### Crystals of space group I4mm: minimum optical phonon frequency, maximum zone-centre phonon frequency without LO shift and effective electron mass

Below are 10 crystals of space group I4mm. Their minimum optical phonon frequency, maximum zone-centre phonon frequency without LO shift and effective electron mass were calculated using PBEsol as implemented in VASP.

| crystal | min. optical phonon at Γ (cm⁻¹) | max. phonon at Γ, no LO shift (cm⁻¹) | electron mass (mₑ) |
|---|---|---|---|
| KNa2AgO2 | 84 | 534.65 | 0.70 |
| CaLaAlO4 | 134 | 730.02 | 0.63 |
| BaSrTi2O6 | -68 | 791.94 | 0.57 |
| LaLuMgO4 | -125 | 812.83 | 0.54 |
| ScBiSO2 | 53 | 531.26 | 0.51 |
| HfWO5 | -168 | 1031.58 | 0.44 |
| ZrWO5 | -165 | 1015.56 | 0.43 |
| TaNbO5 | -176 | 1022.84 | 0.38 |
| ZrHfPb2O6 | -83 | 814.93 | 0.32 |
| YScGaN3 | -171 | 599.26 | 0.26 |

The effective electron mass ranges from 0.26 mₑ for YScGaN3 to 0.70 mₑ for KNa2AgO2. On the whole, the minimum optical phonon frequency is higher where the effective electron mass is larger. Compare HfWO5 and ZrHfPb2O6: 0.44 mₑ against 0.32 mₑ for the effective electron mass, but -168 cm⁻¹ against -83 cm⁻¹ for the minimum optical phonon frequency, so the minimum optical phonon frequency of HfWO5 is lower despite its larger effective electron mass.

The phonon frequencies below give imaginary modes as negative values. Such a mode means the structure cannot be stable in this form.